The table lists the mean nearest-neighbour distance and density of states near the Fermi level of 9 crystals of space group Pm-3m that contain boron, calculated with LDA in GPAW.

| crystal | mean nearest-neighbour distance (Å) | DOS within 0.2 eV of the Fermi level (states/eV per atom) |
|---|---|---|
| YB6 | 1.80 | 0.117 |
| LaB6 | 1.83 | 0.129 |
| Ti3AlB | 2.27 | 0.585 |
| ScRh3B | 2.19 | 0.611 |
| LuRh3B | 2.22 | 0.639 |
| LaCo3B | 2.14 | 0.711 |
| LaRh3B | 2.28 | 0.714 |
| Sc3TlB | 2.48 | 1.044 |
| LaLu3B | 2.66 | 1.161 |

No crystal in the table exceeds the mean nearest-neighbour distance of LaLu3B (2.66 Å), and none falls below that of YB6 (1.80 Å). The mean nearest-neighbour distance and the density of states near the Fermi level tend to increase together across the table. A counterexample is Ti3AlB, whose mean nearest-neighbour distance of 2.27 Å is larger than the 2.14 Å of LaCo3B, while its density of states near the Fermi level, 0.585 states/eV per atom, is lower than the 0.711 states/eV per atom found for LaCo3B.